Survey of transverse speed of sound and elastic constant C11 in crystals of space group P4/mmm that contain oxygen

Each row gives the calculated transverse speed of sound and elastic constant C11 for one of 10 crystals of space group P4/mmm that contain oxygen. The calculations used MACE-MPA-0, run in MACE.

| crystal | transverse speed of sound (km/s) | C11 (GPa) |
|---|---|---|
| MgZrAl2O6 | 5.21 | 359 |
| La2YAl3O9 | 4.52 | 333 |
| RbScHf2O6 | 3.35 | 282 |
| Sr2TiIrO6 | 3.31 | 269 |
| AlFeBi2O6 | 3.22 | 268 |
| CdCoO2 | 3.19 | 268 |
| BaSrRu2O6 | 2.97 | 226 |
| BaHfSO2 | 2.84 | 219 |
| Ba2TaSbO6 | 2.76 | 220 |
| YPbPO | 2.35 | 153 |

No crystal in the table exceeds the transverse speed of sound of MgZrAl2O6, which is 5.21 km/s. None falls below that of YPbPO, which is 2.35 km/s. A higher transverse speed of sound generally goes with a higher elastic constant C11. An exception is BaHfSO2. With a higher transverse speed of sound than Ba2TaSbO6 (2.84 km/s and 2.76 km/s), it has the lower elastic constant C11 (219 GPa and 220 GPa). Averaged over the 3 crystals that contain aluminium, the transverse speed of sound is 4.32 km/s. The remaining crystals average 2.97 km/s.